# Maximum zone-centre phonon frequency without LO shift and formation energy of crystals of space group Cmmm that contain selenium

Calculations with PET-OMAD-S in UPET 0.3.1 gave maximum zone-centre phonon frequency without LO shift and formation energy for 9 crystals of space group Cmmm that contain selenium, as tabulated below.

```
crystal,"max. phonon at Γ, no LO shift (cm⁻¹)",formation energy (eV/atom)
Ge3SnSe4,162.2,-0.28
NbSbSe4,224.7,-0.31
Sn4TeSeS2,173.5,-0.37
Cd4TeSeS2,195.9,-0.40
Na3BiSe4,198.8,-0.60
HfSiSe4,376.3,-0.63
Li3BiSe4,313.9,-0.69
Mg2Cd2SeS3,287.7,-0.95
Mg4TeSeS2,355.2,-1.19
```

Crystals with a higher maximum zone-centre phonon frequency without LO shift mostly have a lower formation energy. NbSbSe4 and Cd4TeSeS2 run against this tendency. NbSbSe4 has the higher maximum zone-centre phonon frequency without LO shift, 224.7 cm⁻¹ against 195.9 cm⁻¹, yet its formation energy is higher: −0.31 eV/atom against −0.40 eV/atom. At the top of the formation energy range is Ge3SnSe4 with −0.28 eV/atom. At the bottom is Mg4TeSeS2 with −1.19 eV/atom.